Computed mean nearest-neighbour distance, density of states at the Fermi level and density of crystals of two elements

This table collects mean nearest-neighbour distance, density of states at the Fermi level and density for 9 crystals of two elements, each calculated with optB86b-vdW in VASP.

```
crystal    structure  mean nearest-neighbour distance (Å)  DOS at the Fermi level (states/eV per atom)  density (g/cm³)
TiNi          P4/nmm                                2.487                                         1.14             6.61
GeSn            C2/m                                2.779                                         0.50             6.76
ZrN        rock salt                                2.289                                         0.34             7.28
HfMo2    cubic Laves                                2.813                                         0.51            11.56
TaN      zinc blende                                2.054                                         0.72            12.14
TaN         wurtzite                                1.974                                         0.22            12.46
TaN            P-62m                                2.088                                         0.09            14.17
TaN          WC type                                2.230                                         0.03            14.95
HfW2     cubic Laves                                2.828                                         0.43            16.77
```

Crystals with a higher density of states at the Fermi level mostly have a lower density. TaN (zinc blende) and GeSn go against this: TaN (zinc blende) has the higher density of states at the Fermi level of the two (0.72 states/eV per atom against 0.50 states/eV per atom), yet its density is higher, 12.14 g/cm³ against 6.76 g/cm³. The tendency also fails for HfW2 and TaN (wurtzite). Although HfW2 has the higher density of states at the Fermi level of the two (0.43 states/eV per atom versus 0.22 states/eV per atom), its density is higher: 16.77 g/cm³ against 12.46 g/cm³. The mean density of states at the Fermi level is 0.28 states/eV per atom among the 5 crystals that contain nitrogen and 0.65 states/eV per atom among the others.